Computed minimum direct gap and effective electron mass across crystals that contain indium

Here we compare minimum direct gap and effective electron mass for 8 crystals that contain indium. The values come from calculations with LDA, run in SIESTA. All structures come from an earlier relaxation with PBEsol. The mean atomic mass is not a calculated result. It follows from the formula.

| crystal | minimum direct gap (eV) | electron mass (mₑ) | mean atomic mass (u) |
|---|---|---|---|
| Sc3InO6 (R3) | 3.904 | 0.60 | 34.6 |
| Al3InO6 (R3) | 3.732 | 0.37 | 29.2 |
| ScInO3 (R-3) | 3.428 | 0.44 | 41.6 |
| AlInO3 (R3c) | 2.405 | 0.29 | 38.0 |
| AlGa2InO6 (Cm) | 2.204 | 0.25 | 37.7 |
| Sc2Al2InN5 (Immm) | 1.495 | 0.61 | 32.9 |
| ScIn2N3 (P-3m1) | 1.244 | 0.16 | 52.8 |
| AlGaIn4N6 (P3m1) | 0.324 | 0.06 | 53.3 |

In most cases, the effective electron mass is smaller when the mean atomic mass is higher. This is a tendency, not a law. Sc3InO6 goes against this. Its mean atomic mass is higher than that of Al3InO6, 34.6 u against 29.2 u. Yet its effective electron mass is larger: 0.60 mₑ against 0.37 mₑ. The largest effective electron mass belongs to Sc2Al2InN5 (0.61 mₑ). The smallest effective electron mass belongs to AlGaIn4N6 (0.06 mₑ).